A comparison of mean nearest-neighbour distance and density of states near the Fermi level in films that contain lanthanum

The table gives calculated values of the mean nearest-neighbour distance and density of states near the Fermi level for 10 films that contain lanthanum. The calculations were done in the unnamed plane-wave code with r2SCAN.

| crystal | crystal structure | film | mean nearest-neighbour distance (Å) | DOS within 0.2 eV of the Fermi level (states/eV per atom) |
|---|---|---|---|---|
| La2Lu3Sc(11-20) | – | 11 Å, Sc at the surface | 3.420 | 1.741 |
| Th3LaNi4(100) | – | 14 Å, La at the surface | 2.740 | 1.025 |
| La2InNi2(100) | P4/mbm | 7.5 Å | 2.584 | 0.714 |
| LaCoSi(100) | P4/nmm | 10.0 Å | 2.460 | 0.459 |
| La2GaCo2Si(100) | – | 8 Å, Ga at the surface | 2.456 | 0.772 |
| LaNi2SiSn(100) | I4mm | 6.4 Å | 2.422 | 0.737 |
| LaNi2Ge2(100) | I4/mmm | 4.2 Å | 2.408 | 0.805 |
| LaTiO3(100) | Pnma | 11.2 Å | 2.049 | 0.425 |
| LaBC(100) | I4mm | 6.0 Å | 1.774 | 0.336 |
| LaC2(110) | I4/mmm | 8.4 Å | 1.742 | 0.333 |

The density of states near the Fermi level and the mean nearest-neighbour distance seem to follow each other: in most cases, a crystal with a higher density of states near the Fermi level also has a larger mean nearest-neighbour distance. LaNi2Ge2(100) and La2InNi2(100) go against this tendency. LaNi2Ge2(100) has the higher density of states near the Fermi level of the two (0.805 states/eV per atom against 0.714 states/eV per atom), but its mean nearest-neighbour distance (2.408 Å) is smaller than that of La2InNi2(100) (2.584 Å).